**Calculated maximum atomic spin moment and maximum gap near the Fermi level of point defects in crystals that contain aluminium**

For 16 point defects in crystals that contain aluminium, the table gives the maximum atomic spin moment and maximum gap near the Fermi level. These are calculated values, obtained with LDA in VASP 6.6.1.

```
crystal,crystal structure,defect,max. spin moment of an atom (μB),max. gap near the Fermi level (eV)
Al3BN4,P-43m,"Co-doped, cell of 32 atoms",2.52,1.738
Sc2AlInN4,P2/m,"Mn-doped, −0.5% biaxial strain in the (001) plane, cell of 32 atoms",1.99,0.646
AlGa2InO6,R3,"Ti-doped, cell of 40 atoms",0.75,3.141
GaAl3N4,P-43m,"Al vacancy, cell of 31 atoms",0.41,2.707
Ga3AlN4,Cmm2,"Al vacancy, +1% biaxial strain in the (110) plane, cell of 31 atoms",0.41,1.864
AlGaIn2O6,P-6m2,"N-doped, cell of 40 atoms",0.39,1.544
Zn2Al3GaO8,Cm,"Zn vacancy (site 2 of 2), cell of 27 atoms",0.38,2.749
Al2O3,R-3,"Sn-doped, cell of 40 atoms",0.33,4.064
LuAlO3,R32,16.7% P,0.32,1.846
AlIn3O6,R3,"In vacancy (site 3 of 3), cell of 39 atoms",0.30,1.971
ScAl5N6,R3,"Zn-doped, cell of 48 atoms",0.22,3.619
AlBN2,P-4m2,"Al vacancy, −1.2% biaxial strain in the (001) plane, cell of 63 atoms",0.16,2.523
ScAlGaInO6,R3,"Cd-doped, cell of 40 atoms",0.11,2.812
Al2PN,R3m,"P vacancy, cell of 27 atoms",0.09,0.384
Al2AsP,R3m,"P vacancy, cell of 51 atoms",0.04,0.889
AlSb,zinc blende,"Al-on-Sb antisite, cell of 32 atoms",0.00,0.804
```

In this table, Co-doped Al3BN4 has the largest maximum atomic spin moment, at 2.52 μB, and the Al-on-Sb antisite in AlSb the smallest, at 0.00 μB. The maximum atomic spin moment and the maximum gap near the Fermi level do not show any clear connection across these crystals.